# Point defects in crystals that contain aluminium and their outward shift of the neighbours, maximum shift of a host atom and density of states near the Fermi level

For 8 point defects in crystals that contain aluminium, outward shift of the neighbours, maximum shift of a host atom and density of states near the Fermi level were calculated with VASP at the PBEsol level, and the results are collected below.

| crystal | crystal structure | defect | mean outward shift of neighbours (Å) | max. shift of a host atom (Å) | DOS within 0.4 eV of the Fermi level (states/eV per atom) |
|---|---|---|---|---|---|
| Zr6Al16Co7 | Fm-3m | Co vacancy (site 1 of 2), cell of 28 atoms | 0.0 | 0.035 | 0.7 |
| TiAl2 | Pmmn | Al-on-Ti antisite, cell of 24 atoms | 0.0 | 0.058 | 0.7 |
| Al5Co2 | P6_3/mmc | Co-on-Al antisite (next to 8 Al and 4 Co), cell of 28 atoms | -0.1 | 0.155 | 0.5 |
| TiTa3Al2C2 | P3m1 | Ti vacancy, cell of 31 atoms | 0.1 | 0.068 | 0.3 |
| TiNbAl6 | Cmmm | Al-on-Ti antisite, cell of 32 atoms | 0.0 | 0.046 | 0.3 |
| Al4Cu4PdSn | Cm | Al-on-Cu antisite (next to 4 Al, 3 Cu, 1 Pd and 2 Sn), cell of 30 atoms | 0.0 | 0.141 | 0.3 |
| Al3Pt2 | P-3m1 | Al-on-Pt antisite, cell of 30 atoms | 0.1 | 0.197 | 0.2 |
| CaAlAs | P3m1 | Al vacancy, cell of 26 atoms | -0.2 | 0.689 | 0.2 |

At 0.689 Å, the maximum shift of a host atom of the Al vacancy in CaAlAs is the largest in the set, while the Co vacancy in Zr6Al16Co7 comes lowest with 0.035 Å. In general, the maximum shift of a host atom is smaller where the density of states near the Fermi level is higher, with some exceptions. The trend does not hold for the Co-on-Al antisite in Al5Co2 and the Ti vacancy in TiTa3Al2C2. Although the Co-on-Al antisite in Al5Co2 has the higher density of states near the Fermi level (0.5 states/eV per atom against 0.3 states/eV per atom), its maximum shift of a host atom is larger: 0.155 Å against 0.068 Å. The 3 crystals that contain titanium have a mean maximum shift of a host atom of 0.057 Å, and the others one of 0.243 Å.